Table of volume per atom, lattice parameter b and density of states near the Fermi level for crystals of space group P2/m that contain aluminium

Below are 8 crystals of space group P2/m that contain aluminium. For each, the volume per atom, lattice parameter b and density of states near the Fermi level are given. The values come from LDA calculations in CP2K 2026.2.

| crystal | volume per atom (Å³) | b (Å) | DOS within 0.2 eV of the Fermi level (states/eV per atom) |
|---|---|---|---|
| AlCu | 12.8 | 2.73 | 0.3 |
| Al3Co2Ag | 12.7 | 2.81 | 0.5 |
| Al4Te3Se3 | 24.0 | 3.75 | 0.2 |
| Al3Cu2Ag | 13.8 | 2.80 | 0.3 |
| TiAl | 15.3 | 3.05 | 0.7 |
| AlNiCu2 | 11.3 | 2.67 | 0.4 |
| AlAg | 15.8 | 2.87 | 0.3 |
| Al3Ni2Ag | 12.8 | 2.86 | 0.3 |

As a rule, the lattice parameter b is larger where the volume per atom is larger. The rule is not strict. An exception: AlCu has a larger volume per atom than Al3Co2Ag (12.8 Å³ against 12.7 Å³). Its lattice parameter b is smaller all the same (2.73 Å against 2.81 Å). Split the table. The 3 crystals that contain copper average 2.73 Å in lattice parameter b. The others average 3.07 Å.